## Results for gallium-doped crystals: distance to the site's neighbours, change in volume per atom, density of states near the Fermi level and substitution energy

The table lists distance to the site's neighbours, change in volume per atom, density of states near the Fermi level and substitution energy for 13 gallium-doped crystals, calculated with PBEsol in the unnamed code.

```
crystal      crystal structure                                                                defect  mean distance to neighbours (Å)  change in volume (%)  DOS within 0.4 eV of the Fermi level (states/eV per atom)  substitution energy (eV)
Fe2CoNi2                I4/mmm                                            Ga-doped, cell of 25 atoms                            2.508                   0.9                                                       1.11                      -0.9
Al3Pt2                   P-3m1  Ga-doped, −0.8% biaxial strain in the (0001) plane, cell of 45 atoms                            2.799                   0.0                                                       0.19                       0.6
TiAl3               Cu3Au type                                            Ga-doped, cell of 64 atoms                            2.791                  -0.1                                                       0.54                       0.0
InPt7                    Fm-3m                                            Ga-doped, cell of 64 atoms                            2.755                  -0.4                                                       1.15                      -0.3
Sr2Ni2SiGe                Pmm2                                            Ga-doped, cell of 24 atoms                            2.390                   0.3                                                       0.79                       0.5
Pd2SiGe                 Pmc2_1                                            Ga-doped, cell of 32 atoms                            2.661                   0.3                                                       0.26                      -0.3
Co2CuS4                 spinel                                            Ga-doped, cell of 28 atoms                            2.294                   1.8                                                       0.34                      -0.6
In3Ni5AgAu7               Amm2                                            Ga-doped, cell of 32 atoms                            2.808                  -1.1                                                       0.62                       0.0
Ni2Ge                 P6_3/mmc                                            Ga-doped, cell of 36 atoms                            2.518                   0.0                                                       0.57                      -0.2
VB2                     P6/mmm                                            Ga-doped, cell of 24 atoms                            1.926                   5.8                                                       0.40                       4.2
PtGe                      Pnma                                            Ga-doped, cell of 32 atoms                            2.593                  -0.3                                                       0.26                      -0.6
ZrTi3Si8                  Amm2                                            Ga-doped, cell of 36 atoms                            2.626                   0.4                                                       0.27                       0.1
TiV3Al2C2                 P3m1                                            Ga-doped, cell of 32 atoms                            2.811                  -0.1                                                       0.50                      -0.1
```

The change in volume per atom ranges from -1.1 % for Ga-doped In3Ni5AgAu7 to 5.8 % for Ga-doped VB2. Distance to the site's neighbours and change in volume per atom tend to move in opposite directions here. Crystals with a larger distance to the site's neighbours mostly show a smaller change in volume per atom. Ga-doped Al3Pt2 and Ga-doped PtGe do not follow this tendency. Ga-doped Al3Pt2 has the larger distance to the site's neighbours (2.799 Å against 2.593 Å), but its change in volume per atom is larger (0.0 % against -0.3 %). Defect energies are for neutral defects, with atoms exchanged against the pure elements.